For this table we took 16 crystals that contain carbon and ran PBE calculations in Quantum ESPRESSO 7.5 to get their formation energy and volume per atom.

```
crystal    structure  formation energy (eV/atom)  volume per atom (Å³)
Ti2Mo2CN3       P3m1                       -0.74                 10.09
AlCo3C         Pm-3m                       -0.22                 10.26
Nb3VCN3         Pmm2                       -0.89                 10.47
TiNbCN          P3m1                       -0.75                 10.80
ScCo3C         Pm-3m                       -0.29                 10.99
Nb5C2N3         R-3m                       -0.87                 11.02
Ta3WC4          C2/m                       -0.44                 11.05
SiC             R-3m                        0.06                 11.09
ZrTiC2          Pmmn                       -0.84                 11.66
Hf3CN2          Cmmm                       -1.54                 12.01
Al2CS           R-3m                       -0.39                 12.25
Zr6CN5          C2/m                       -1.63                 12.33
Si3C              R3                        0.22                 14.89
Si3C              P3                        0.17                 14.90
Hf4CN           P2/c                       -0.94                 16.20
Si5C            P3m1                        0.27                 16.98
```

Of all the crystals, Si5C had the largest volume per atom, 16.98 Å³, and Ti2Mo2CN3 had the smallest volume per atom, 10.09 Å³. Knowing the formation energy of a crystal in this set told us little about its volume per atom. The 4 crystals that contain silicon had a mean volume per atom of 14.46 Å³, compared with 11.59 Å³ for the others.